Listed below are 9 crystals of space group R-3m together with their Fermi velocity and density of states near the Fermi level, as calculated in FLEUR at the LDA (VWN) level. Note for reference: the atomic positions and cells were relaxed with PBEsol before these calculations were run. Bear in mind that the mean atomic mass is a property of the formula alone and not an output of the calculations.

| crystal | mean Fermi velocity (×10⁵ m/s) | DOS within 0.2 eV of the Fermi level (states/eV per atom) | mean atomic mass (u) |
|---|---|---|---|
| HfTaC2 | 7.4 | 0.28 | 95.87 |
| CdSnTe2 | 6.4 | 0.28 | 121.58 |
| ZrTaC2 | 7.2 | 0.29 | 74.05 |
| TiTaC2 | 6.8 | 0.30 | 63.21 |
| Ti2CN | 6.1 | 0.33 | 30.44 |
| GaInTe2 | 9.3 | 0.42 | 109.94 |
| Ti2C | 3.0 | 0.60 | 35.91 |
| CuW | 5.7 | 0.62 | 123.69 |
| MgCuO2 | 1.3 | 1.36 | 29.96 |

The series TiTaC2 0.30 states/eV per atom, ZrTaC2 0.29 states/eV per atom, HfTaC2 0.28 states/eV per atom replaces one element by the next one down its group, and the density of states near the Fermi level drops each time. As a general trend, a crystal with a higher Fermi velocity tends to have a lower density of states near the Fermi level. The trend does not hold for GaInTe2 and CdSnTe2. Although the Fermi velocity of GaInTe2 is higher (9.3 ×10⁵ m/s against 6.4 ×10⁵ m/s), its density of states near the Fermi level of 0.42 states/eV per atom is higher than the 0.28 states/eV per atom of CdSnTe2.